For this comparison I took 10 crystals that contain silicon and calculated their volume per atom and formation energy with LDA, using SIESTA.

| crystal | structure | volume per atom (Å³) | formation energy (eV/atom) |
|---|---|---|---|
| HfSi3Ge2N8 | Cm | 9.6 | -1.13 |
| Si2Ge2Sn | Cm | 23.3 | 0.07 |
| NbSi2 | P6/mmm | 14.2 | -0.16 |
| HfMoSi | P3m1 | 16.9 | -0.14 |
| Co2PtIrSi4 | Pm | 12.7 | -0.70 |
| WMoSi2Ge2 | Aem2 | 14.0 | -0.27 |
| PtIr3Si3Ge | Pm | 14.5 | -0.66 |
| Si4GeSn | C222_1 | 22.4 | 0.08 |
| TiTaMoSi6 | P2 | 13.5 | -0.61 |
| CoIr2Si6 | Immm | 14.1 | -0.54 |

I see a general tendency for the volume per atom to be larger when the formation energy is higher. It is a tendency, not a law. The tendency does not hold for WMoSi2Ge2 compared with PtIr3Si3Ge. Although the formation energy of WMoSi2Ge2 is higher (-0.27 eV/atom against -0.66 eV/atom), its volume per atom, 14.0 Å³, is smaller than the 14.5 Å³ of PtIr3Si3Ge. The largest volume per atom in the table belongs to Si2Ge2Sn, at 23.3 Å³, and the smallest to HfSi3Ge2N8, at 9.6 Å³.